Computed density of states near the Fermi level and maximum atomic spin moment of crystals of space group P-3m1

The table below lists the density of states near the Fermi level and maximum atomic spin moment of 15 crystals of space group P-3m1, calculated with PBEsol in VASP.

```json
[
  {"crystal": "Ti2CrN3", "DOS within 0.2 eV of the Fermi level (states/eV per atom)": 0.479, "max. spin moment of an atom (μB)": 2.03},
  {"crystal": "ZnCu2SnO4", "DOS within 0.2 eV of the Fermi level (states/eV per atom)": 0.578, "max. spin moment of an atom (μB)": 0.17},
  {"crystal": "CaMn2As2", "DOS within 0.2 eV of the Fermi level (states/eV per atom)": 0.681, "max. spin moment of an atom (μB)": 2.22},
  {"crystal": "Ti4Fe2CN", "DOS within 0.2 eV of the Fermi level (states/eV per atom)": 0.632, "max. spin moment of an atom (μB)": 0.93},
  {"crystal": "YScTi2O6", "DOS within 0.2 eV of the Fermi level (states/eV per atom)": 0.466, "max. spin moment of an atom (μB)": 0.46},
  {"crystal": "Cr3NiSb4", "DOS within 0.2 eV of the Fermi level (states/eV per atom)": 0.735, "max. spin moment of an atom (μB)": 2.72},
  {"crystal": "Co2N3", "DOS within 0.2 eV of the Fermi level (states/eV per atom)": 0.842, "max. spin moment of an atom (μB)": 0.38},
  {"crystal": "MgMnMo2N4", "DOS within 0.2 eV of the Fermi level (states/eV per atom)": 0.306, "max. spin moment of an atom (μB)": 1.89},
  {"crystal": "CoRu2", "DOS within 0.2 eV of the Fermi level (states/eV per atom)": 0.969, "max. spin moment of an atom (μB)": 1.35},
  {"crystal": "Cr2CdSiO6", "DOS within 0.2 eV of the Fermi level (states/eV per atom)": 0.426, "max. spin moment of an atom (μB)": 1.89},
  {"crystal": "CoGe", "DOS within 0.2 eV of the Fermi level (states/eV per atom)": 0.838, "max. spin moment of an atom (μB)": 1.80},
  {"crystal": "Fe3Co2Ni", "DOS within 0.2 eV of the Fermi level (states/eV per atom)": 1.219, "max. spin moment of an atom (μB)": 2.66},
  {"crystal": "CaMn2Se3", "DOS within 0.2 eV of the Fermi level (states/eV per atom)": 0.308, "max. spin moment of an atom (μB)": 4.28},
  {"crystal": "Co3Pt2", "DOS within 0.2 eV of the Fermi level (states/eV per atom)": 0.958, "max. spin moment of an atom (μB)": 1.82},
  {"crystal": "MnCu2N2", "DOS within 0.2 eV of the Fermi level (states/eV per atom)": 0.280, "max. spin moment of an atom (μB)": 2.58}
]
```

Of all entries, Fe3Co2Ni had the highest density of states near the Fermi level (1.219 states/eV per atom) and MnCu2N2 the lowest (0.280 states/eV per atom). The maximum atomic spin moment did not follow the density of states near the Fermi level in any evident way.